Films that contain indium: electron affinity, ionisation energy and band gap

For 13 films that contain indium, the electron affinity, ionisation energy and band gap were calculated in VASP at the LAK level and are listed in the table. All calculations start from structures relaxed with PBEsol.

| crystal | crystal structure | film | electron affinity (eV) | ionisation energy (eV) | band gap (eV) |
|---|---|---|---|---|---|
| CsInO2(11-20) | P6_3/mmc | 3.4 Å | 1.9 | 4.57 | 2.7 |
| ScInN2(001) | I4_1/amd | 9.1 Å | 3.2 | 3.90 | 0.7 |
| YInN2(001) | I4_1/amd | 11.6 Å | 3.4 | 3.86 | 0.5 |
| In2SbP(110) | – | 8 Å, Sb at the surface | 3.6 | 4.36 | 0.8 |
| Al2GaInP4(010) | Cm | 3.9 Å | 3.6 | 6.11 | 2.5 |
| In3Sb2As(100) | I-4m2 | 4.5 Å | 3.7 | 4.90 | 1.2 |
| GaIn4SbAs4(11-20) | R3m | 8.6 Å | 3.8 | 5.08 | 1.3 |
| GaInP2(11-20) | R3m | 8.0 Å | 3.9 | 5.69 | 1.8 |
| AlIn2Sb2P(010) | Imm2 | 11.0 Å | 4.0 | 4.65 | 0.6 |
| Ga2InSb2P(010) | Imm2 | 8.6 Å | 4.1 | 4.56 | 0.5 |
| InAgO2(11-20) | R-3m | 9.9 Å | 4.4 | 5.27 | 0.9 |
| In2O3(110) | C2/m | 6.4 Å | 5.2 | 7.05 | 1.8 |
| InAgGe2O6(11-20) | R-3 | 10.4 Å | 5.5 | 7.19 | 1.7 |

- There is a general tendency for the band gap to be larger in crystals where the ionisation energy is higher.
- Compare InAgO2(11-20) and CsInO2(11-20): the ionisation energy of InAgO2(11-20) is higher (5.27 eV against 4.57 eV), while its band gap of 0.9 eV is smaller than the 2.7 eV of CsInO2(11-20).
- With an ionisation energy of 4.57 eV for CsInO2(11-20) and 4.65 eV for AlIn2Sb2P(010), the two are close in ionisation energy, yet their band gaps differ clearly: 2.7 eV against 0.6 eV.
- The 5 crystals that contain antimony have a mean band gap of 0.9 eV, the others one of 1.6 eV.